**Minimum direct gaps of crystals of three elements**

Listed below are 9 crystals of three elements together with their minimum direct gaps, as obtained from calculations with r2SCAN in the unnamed code. Prior to these calculations, the structures had been relaxed with PBEsol. No calculation is involved in the mean atomic mass, which is fixed by the chemical formula.

```
crystal    structure  minimum direct gap (eV)  mean atomic mass (u)
Pb2Bi2Te5         Cm                      0.3                 163.4
Zn5Se2S3         R3m                      2.1                  58.1
TaVO5           I4mm                      0.4                  44.6
ZnGeO3           R-3                      3.3                  37.2
Ca5CdO6           Cm                      3.0                  34.1
Sc2GaN3        P-3m1                      1.7                  33.6
Si3Ge3N8         P-6                      3.7                  29.6
AlGaO3           R3c                      4.8                  28.9
Ti3CO8           R3m                      3.2                  23.6
```

- Among the entries, AlGaO3 has the largest minimum direct gap, at 4.8 eV, and Pb2Bi2Te5 has the smallest minimum direct gap, at 0.3 eV.
- The minimum direct gap and the mean atomic mass show a broad tendency to run in opposite directions. Crystals with a larger minimum direct gap mostly have a lower mean atomic mass.
- Against this tendency, ZnGeO3 has a larger minimum direct gap than Sc2GaN3 (3.3 eV and 1.7 eV) but a higher mean atomic mass (37.2 u and 33.6 u).